For 13 crystals of three elements I have put together the density, effective electron mass and minimum direct gap below. None of these numbers are measured. They come from PBE calculations run in Quantum ESPRESSO.

```
crystal   structure  density (g/cm³)  electron mass (mₑ)  minimum direct gap (eV)
Tl2SiF6       Fm-3m             5.61                0.58                    5.007
ZnCO3          R-3c             4.25                0.66                    4.543
InP3O9           Cc             3.24                0.63                    4.402
Ca2PbBr6      P-3m1             4.45                0.73                    3.403
RbTaO3         Amm2             7.64                0.52                    3.257
LiCuH2        I-42d             3.52                0.62                    2.568
Sc2GaH9       P-3m1             1.77                1.20                    2.324
Sr2SeO         R-3m             4.75                0.46                    2.261
Sr3Ti2O7     I4/mmm             4.93                0.62                    2.215
Si2SnC3        P3m1             4.57                0.38                    1.598
Zr2SnN4        Imma             6.15                0.33                    1.448
Sc4InN5        C2/m             5.14                0.42                    1.361
K2PtI6        Fm-3m             4.67                0.35                    0.411
```

There is a tendency for a larger minimum direct gap to go with a larger effective electron mass. It is a tendency, not a strict rule. An example that does not fit is Tl2SiF6, whose minimum direct gap of 5.007 eV is larger than the 2.324 eV of Sc2GaH9, while its effective electron mass, at 0.58 mₑ, is smaller than the 1.20 mₑ of Sc2GaH9.